The table below lists the density of states near the Fermi level and maximum shift of a host atom of 9 point defects in crystals that contain platinum, all calculated with PBEsol in VASP.

```
crystal     crystal structure                                             defect  DOS within 0.4 eV of the Fermi level (states/eV per atom)  max. shift of a host atom (Å)
Nb3Pt                   Pm-3n                Pt-on-Nb antisite, cell of 32 atoms                                                        1.0                          0.086
TiPt7Si8                   Pm  Ti-on-Pt antisite (site 3 of 7), cell of 32 atoms                                                        0.4                          0.126
Tl2Pt10AsP               Pmmm                  Pt interstitial, cell of 29 atoms                                                        0.4                          0.322
LaPt2Si                  R-3m                       La vacancy, cell of 31 atoms                                                        0.5                          0.150
PtBiTe                  P2_13                Te-on-Bi antisite, cell of 24 atoms                                                        0.5                          0.066
PtRu2                    Immm                Ru-on-Pt antisite, cell of 27 atoms                                                        0.9                          0.043
PtSe2               CdI2 type                       Pt vacancy, cell of 26 atoms                                                        0.3                          0.310
PtIr7                    Cmmm                       Pt vacancy, cell of 31 atoms                                                        1.0                          0.067
PtSb2                    Pa-3                Pt-on-Sb antisite, cell of 24 atoms                                                        0.3                          0.280
```

If we order the crystals by density of states near the Fermi level, the maximum shift of a host atom mostly decreases along the list, so a higher density of states near the Fermi level tends to come with a smaller maximum shift of a host atom. One exception is the Pt-on-Nb antisite in Nb3Pt compared with the Te-on-Bi antisite in PtBiTe. Its density of states near the Fermi level of 1.0 states/eV per atom exceeds the 0.5 states/eV per atom of the Te-on-Bi antisite in PtBiTe, while its maximum shift of a host atom of 0.086 Å is larger than the 0.066 Å of the Te-on-Bi antisite in PtBiTe.